### Calculated net spin moments per atom for crystals of space group P3m1

Here are calculated net spin moments per atom for 6 crystals of space group P3m1. The calculations were done with PBEsol in FLEUR. The crystal structures were relaxed with PBE before these calculations. Mean atomic masses are not from the calculations but from the formulas.

| crystal | mean atomic mass (u) | net moment per atom (μB) |
|---|---|---|
| HfVC | 80 | 0.0 |
| CoRh7Ru6 | 99 | 0.1 |
| NiCuIr | 105 | 0.2 |
| CoPd | 83 | 1.1 |
| MnCdTe2 | 106 | 1.2 |
| EuZnAlP2 | 61 | 1.4 |

In this set, mean atomic mass and net spin moment per atom do not seem to be related in any clear way. The mean atomic mass hardly separates NiCuIr (105 u) from MnCdTe2 (106 u). The net spin moment per atom does: 0.2 μB against 1.2 μB.